Crystals of four elements: Fermi velocity and density of states near the Fermi level

We begin with a table of 11 crystals of four elements and their Fermi velocity and density of states near the Fermi level. The values come from calculations with RPBE, carried out in GPAW 26.7.0. These calculations start from structures that had been relaxed with PBEsol, not with the method used for the values themselves. We should keep in mind that the mean atomic mass is taken from the formula. It is not a calculated result.

```
crystal,mean atomic mass (u),mean Fermi velocity (×10⁵ m/s),DOS within 0.2 eV of the Fermi level (states/eV per atom)
SnGeSiC (Pmm2),57.9,8.42,0.277
CuAgAuBi (P3m1),144.3,7.77,0.410
GaInSbN (Pmm2),80.1,7.54,0.284
GaInAsN (P3m1),68.4,4.31,0.304
MgFeCuMo (P4mm),59.9,3.55,0.637
CsGaSeO (Pmm2),74.4,3.31,0.177
AlFePtRh (Pmmm),95.2,3.04,0.716
YAgTeO (P3m1),85.1,2.88,0.269
NbVCN (P3m1),42.5,2.79,0.651
VCuTeSe (Pmm2),80.3,2.70,0.405
VCuSeS (Pmm2),56.4,2.69,0.359
```

If we compare the Fermi velocity with the density of states near the Fermi level, no clear pattern appears in this set of crystals. Among the crystals in the table, SnGeSiC has the highest Fermi velocity (8.42 ×10⁵ m/s), and VCuSeS has the lowest Fermi velocity (2.69 ×10⁵ m/s). If we take the 3 crystals that contain vanadium, their mean Fermi velocity is 2.73 ×10⁵ m/s. For the remaining crystals it is 5.10 ×10⁵ m/s.